# Crystals of space group P3m1: elastic constant C44 and Debye temperature

For 18 crystals of space group P3m1, the elastic constant C44 and Debye temperature were calculated with LDA in Quantum ESPRESSO. The values are given below.

| crystal | C44 (GPa) | elastic Debye temperature (K) |
|---|---|---|
| Cd2TeSe | 12.2 | 167 |
| Hg2SeS | 12.5 | 154 |
| ZnCd2Te2Se | 15.1 | 180 |
| BeCd2Te2Se | 15.6 | 173 |
| MgZn2Se3 | 18.4 | 262 |
| Zn2TeSe | 22.1 | 249 |
| Al4Sb3As | 24.9 | 301 |
| YGaN2 | 29.1 | 365 |
| AlGa2SbP2 | 36.9 | 363 |
| Al3AsP2 | 39.9 | 476 |
| TiSiC2 | 40.0 | 684 |
| Ga2BP3 | 62.0 | 532 |
| GaB2P3 | 79.9 | 668 |
| B6Sb5P | 86.1 | 516 |
| Y2Al3GaN6 | 108.3 | 689 |
| YScAlN3 | 132.6 | 750 |
| Al3GaIn2N6 | 134.5 | 738 |
| Sc2Al3GaN6 | 144.0 | 920 |

The highest Debye temperature in the table is found for Sc2Al3GaN6 (920 K), the lowest for Hg2SeS (154 K). As a rule, the elastic constant C44 rises with the Debye temperature in this table. Against the tendency, the elastic constant C44 of TiSiC2 is lower than that of B6Sb5P (40.0 GPa against 86.1 GPa), although TiSiC2 has the higher Debye temperature (684 K against 516 K).